The densities of states near the Fermi level of crystals of space group P3m1

Using VASP with SCAN, the densities of states near the Fermi level were calculated for 17 crystals of space group P3m1, and the table below gives the values. All calculations start from structures relaxed earlier with PBEsol. The mean atomic mass in the table is not a result of the calculations but follows from the formula.

| crystal | mean atomic mass (u) | DOS within 0.2 eV of the Fermi level (states/eV per atom) |
|---|---|---|
| GaIn2Sb3 | 110.77 | 0.037 |
| In2BiP | 117.40 | 0.123 |
| Ge5Sn3 | 89.91 | 0.141 |
| Al3NiCu | 40.64 | 0.190 |
| Al3NiPt | 66.94 | 0.197 |
| WSi3C4 | 39.52 | 0.232 |
| AuBiSe2 | 140.97 | 0.245 |
| Nb2Mo2CN3 | 53.97 | 0.251 |
| CoNiRuSi6 | 43.02 | 0.333 |
| VW2CN2 | 76.44 | 0.334 |
| NbSi4Ge2C3 | 38.65 | 0.349 |
| ZnCoTeO | 66.98 | 0.389 |
| Ti2TaWN4 | 64.57 | 0.389 |
| CoNiRuGe6 | 72.72 | 0.425 |
| Nb2VCN2 | 46.13 | 0.463 |
| TaGeSnC | 96.08 | 0.604 |
| Fe3CoAu2 | 103.40 | 0.893 |

Judging from these values, mean atomic mass and density of states near the Fermi level are not related in any evident manner. Among these crystals, the highest density of states near the Fermi level belongs to Fe3CoAu2 (0.893 states/eV per atom) and the lowest density of states near the Fermi level to GaIn2Sb3 (0.037 states/eV per atom).